**Change in volume per atom and distance to the site's neighbours for point defects in crystals that contain tungsten**

For 12 point defects in crystals that contain tungsten, the table lists change in volume per atom and distance to the site's neighbours as calculated at the PET-OMAD-S level in UPET.

```
crystal    crystal structure                      defect  change in volume (%)  mean distance to neighbours (Å)
Ti2Al9W               P4/mmm  Zr-doped, cell of 24 atoms                 1.680                           2.8451
Pt3W                  I4/mmm                    11.1% Re                -0.172                           2.7660
WMo5                    P2/m                      25% Ta                 0.432                           2.7363
NbVW2                   P2/m                    6.25% Re                -0.285                           2.7101
Cu5W                  P6_322                    16.7% Nb                 0.506                           2.6153
Ta2W2CN3                P3m1  Se-doped, cell of 32 atoms                 4.117                           2.3990
Hf2Ti2WC5                R3m                       20% B                 2.558                           2.3210
Ti4WC5                  R-3m                    8.33% Ag                 1.392                           2.2680
TaWCN                   Pmm2                    12.5% Nb                 0.013                           2.2391
TaW3C4                  Pmm2   O-doped, cell of 32 atoms                -0.107                           2.2325
Ti3WC4                  R-3m  Hf-doped, cell of 32 atoms                 1.503                           2.2138
WMoO6                   P4cc   V-doped, cell of 32 atoms                -0.644                           1.8257
```

The distance to the site's neighbours ranges from 1.8257 Å for V-doped WMoO6 to 2.8451 Å for Zr-doped Ti2Al9W. There is no evident tendency linking change in volume per atom and distance to the site's neighbours among these entries. I find a mean distance to the site's neighbours of 2.2789 Å for the 6 crystals that contain carbon and of 2.5831 Å for the remainder.